# Computed minimum direct gap and longitudinal speed of sound for a set of crystals that contain silicon

Listed below are the minimum direct gap and longitudinal speed of sound of 9 crystals that contain silicon, each of them calculated at the GFN1-xTB level with tblite.

| crystal | minimum direct gap (eV) | longitudinal speed of sound (km/s) |
|---|---|---|
| SiGe7Sn2C10 (C2) | 2.380 | 7.1 |
| ZrSi5N8 (F-43m) | 2.089 | 9.1 |
| Si5PbN8 (R-3m) | 1.900 | 8.7 |
| SiC (R-3m) | 1.800 | 11.3 |
| HfSi3C4 (Amm2) | 1.318 | 7.2 |
| SiGe (wurtzite) | 1.050 | 5.9 |
| Si7Ge5 (P3m1) | 0.819 | 6.2 |
| Si5Ge6Sn (Pm) | 0.379 | 5.5 |
| SiGe7 (P-43m) | 0.194 | 5.0 |

Looking across the table, the minimum direct gap is mostly larger where the longitudinal speed of sound is higher, even if this does not hold for every pair of crystals. An exception can be seen in SiC compared with SiGe7Sn2C10, since SiC has a higher longitudinal speed of sound (11.3 km/s as opposed to 7.1 km/s) but a smaller minimum direct gap (1.800 eV as opposed to 2.380 eV). For the 5 crystals that contain germanium, the longitudinal speed of sound averages 5.9 km/s, whereas for the remaining crystals it averages 9.1 km/s. Of all the crystals listed, SiC shows the highest longitudinal speed of sound (11.3 km/s), while the lowest longitudinal speed of sound belongs to SiGe7 (5.0 km/s). SiGe7Sn2C10 and HfSi3C4 have nearly the same longitudinal speed of sound, 7.1 km/s and 7.2 km/s, yet their values of minimum direct gap differ clearly, at 2.380 eV and 1.318 eV.